## On the elastic constant C12 and Poisson's ratio of crystals that contain silicon

In the table that follows, 12 crystals that contain silicon are listed together with their elastic constant C12 and Poisson's ratio, as calculated with PET-OMat-S in UPET.

```
crystal        structure  C12 (GPa)  Poisson's ratio
TaW2Si3Ge3          I4mm      138.7             0.20
HfTaSi2           P4/mmm      165.7             0.35
TiCo6Si6          P6/mmm       98.3             0.24
Co2Ni6Si3Ge         P3m1      220.5             0.37
Si2PbN4            I-42d      120.9             0.30
CoNi2IrSi8          P4mm       99.0             0.37
AlFe5Si4          P4/mmm      132.9             0.26
VSiGe             P4/nmm      151.6             0.23
NbAlSiC            P-3m1       88.1             0.39
K2SiF6             Fm-3m       14.6             0.31
Co2NiPtSi2Ge2       P4mm      166.0             0.35
Hf3Si3N8             P-6      147.1             0.37
```

The Poisson's ratio and the elastic constant C12 do not appear to be related in any clear way for the crystals listed here. The elastic constant C12 ranges from 14.6 GPa for K2SiF6 to 220.5 GPa for Co2Ni6Si3Ge. The mean elastic constant C12 is 169.2 GPa among the 4 crystals that contain germanium and 108.3 GPa among the remaining ones.